Below are the volume per atom and density of states at the Fermi level of 8 crystals of space group P4/nmm. They were calculated, not measured. The method was PBEsol, and the program was VASP. Unlike the other columns, the mean atomic mass is fixed by the formula.

```
crystal	volume per atom (Å³)	DOS at the Fermi level (states/eV per atom)	mean atomic mass (u)
NiCu	10.82	1.29	61.1
TiNi	13.13	1.13	53.3
TiCo	12.97	1.09	53.4
TiGe	15.94	0.62	60.2
TiCu	13.83	0.62	55.7
TiAg	16.58	0.58	77.9
ZrPbS	21.43	0.37	110.2
PtSi	14.33	0.12	111.6
```

Sorted by density of states at the Fermi level, the table starts with PtSi at 0.12 states/eV per atom. It ends with NiCu at 1.29 states/eV per atom. Where the density of states at the Fermi level is higher, the volume per atom is mostly smaller. TiAg does not fit this pattern when set beside PtSi. Its density of states at the Fermi level is higher, 0.58 states/eV per atom against 0.12 states/eV per atom. Its volume per atom is larger, 16.58 Å³ against 14.33 Å³.